8 films with (100) faces that contain tellurium listed. Their electron affinity and band gap were calculated with r2SCAN+rVV10, run in VASP. Crystal structures: relaxed with PBEsol first. The values here were calculated on those.

| crystal | crystal structure | film | electron affinity (eV) | band gap (eV) |
|---|---|---|---|---|
| Pb4TeSe2S(100) | I4/mmm | 6.2 Å | 3.02 | 1.31 |
| Mg5TeS4(100) | I-4m2 | 8.3 Å | 2.97 | 2.38 |
| In2TeS(100) | Pmn2_1 | 6.3 Å | 4.78 | 0.36 |
| LaTeF(100) | P4/nmm | 10.6 Å | 2.88 | 1.57 |
| MgHg4Te5(100) | I-4m2 | 9.2 Å | 4.19 | 1.05 |
| YAgTe2(100) | P-42_1m | 17.3 Å | 4.60 | 0.92 |
| GeTe(100) | – | 12 Å, Ge at the surface | 3.85 | 0.38 |
| BaTe3(100) | P-42_1m | 15.8 Å | 4.09 | 1.09 |

Band gap and electron affinity tend to move in opposite directions here. There are exceptions. MgHg4Te5(100) is an exception with respect to GeTe(100). Its band gap is larger (1.05 eV against 0.38 eV), but its electron affinity is larger (4.19 eV against 3.85 eV). For electron affinity, In2TeS(100) is at the top with 4.78 eV and LaTeF(100) at the bottom with 2.88 eV.